# A table of Poisson's ratio, volume per atom and basal-plane product of resistivity and mean free path for crystals of space group P3m1

Here we look at 10 crystals of space group P3m1. For each one, the table gives the Poisson's ratio, volume per atom and basal-plane product of resistivity and mean free path as calculated with PBEsol using the unnamed code.

| crystal | Poisson's ratio | volume per atom (Å³) | basal-plane product of resistivity and mean free path (×10⁻¹⁶ Ω m²) |
|---|---|---|---|
| Ta3VC2 | 0.27 | 12.915 | 28.980 |
| WGeC2 | 0.30 | 12.390 | 18.127 |
| Zr2Ta2CN | 0.35 | 14.684 | 15.564 |
| InCu2Au | 0.40 | 15.710 | 11.836 |
| HfMoSi | 0.37 | 17.311 | 10.986 |
| HfVWC3 | 0.24 | 10.343 | 9.950 |
| HfTiAsC | 0.42 | 14.394 | 9.410 |
| Ti2AlRu | 0.33 | 15.415 | 9.329 |
| ZrHfTiN3 | 0.24 | 10.858 | 7.927 |
| NbMoN | 0.33 | 12.748 | 7.460 |

In this set of crystals, the basal-plane product of resistivity and mean free path does not tell us much about the volume per atom. The two show no clear connection. The 5 crystals that contain carbon have a mean basal-plane product of resistivity and mean free path of 16.406 ×10⁻¹⁶ Ω m². For the others, the mean is 9.508 ×10⁻¹⁶ Ω m².